**Calculated electron affinity, surface energy, ionisation energy and band gap of films with (001) faces that contain oxygen**

The following table gives the calculated electron affinity, surface energy, ionisation energy and band gap of 9 films with (001) faces that contain oxygen. The calculations were carried out with PBEsol in GPAW 26.7.0.

```
crystal,crystal structure,film,electron affinity (eV),surface energy (J/m²),ionisation energy (eV),band gap (eV)
MgTa2O6(001),P4_2/mnm,13.8 Å,4.82,2.27,7.5,2.7
NbNO(001),P2_1/c,7.6 Å,5.26,1.61,6.9,1.6
ZrO2(001),Pnma,6.5 Å,3.16,1.11,6.7,3.5
LuNbO4(001),P2/c,7.8 Å,3.81,1.02,7.3,3.5
CaTiO3(001),Pnma,5.3 Å,2.97,1.00,6.1,3.1
ZnSnO3(001),C2/m,7.5 Å,5.95,0.94,7.8,1.8
TiMoN2O2(001),C2/m,6.3 Å,5.03,0.75,6.4,1.3
SrO(001),rock salt,7.7 Å,1.18,0.59,3.7,2.5
BaO2(001),I4/mmm,13.5 Å,2.30,0.29,4.4,2.1
```

The values of the surface energy extend from 0.29 J/m², obtained for BaO2(001), up to 2.27 J/m², obtained for MgTa2O6(001). As a rule, though not without exceptions, the crystals with the higher surface energies are also those with the higher ionisation energies. The tendency does not hold for NbNO(001) and ZnSnO3(001). Here NbNO(001) has the higher surface energy (1.61 J/m², against 0.94 J/m² for ZnSnO3(001)), but its ionisation energy, 6.9 eV, is lower than the 7.8 eV found for ZnSnO3(001).